# Calculated band gaps of crystals of four elements

Using the unnamed code at the HSE03 level, the band gaps were worked out for 12 crystals of four elements, as the table shows. Before these calculations, the crystal structures had been relaxed with PBE. No calculation was needed for the mean atomic mass, which followed from each formula.

| crystal | band gap (eV) | mean atomic mass (u) |
|---|---|---|
| K2TaNbO6 (P4/mmm) | 2.6 | 44.80 |
| Ti2GaCuSe6 (P4/mmm) | 0.0 | 70.28 |
| Ba2ZrHfO6 (P4/mmm) | 4.5 | 64.04 |
| MgZnSnO4 (Pmc2_1) | 3.0 | 38.91 |
| LaYV2O6 (P4/mmm) | 0.0 | 42.57 |
| LuYTa2O8 (C2) | 5.4 | 62.81 |
| Li2GaInO4 (P-6m2) | 3.2 | 32.80 |
| YAlIn2N4 (I4/mmm) | 0.9 | 50.19 |
| ZrHfTi2O8 (C222) | 3.4 | 41.12 |
| Sr2ZrSnO6 (P4/mcc) | 4.5 | 48.12 |
| ZnGa2PbO6 (P-6m2) | 0.0 | 50.80 |
| TiNbMo2O8 (C2/m) | 0.0 | 38.39 |

There was no obvious pattern connecting the band gap to the mean atomic mass in this set. Among the 3 crystals that contain zirconium, the band gap averaged 4.1 eV, against 1.7 eV among the rest.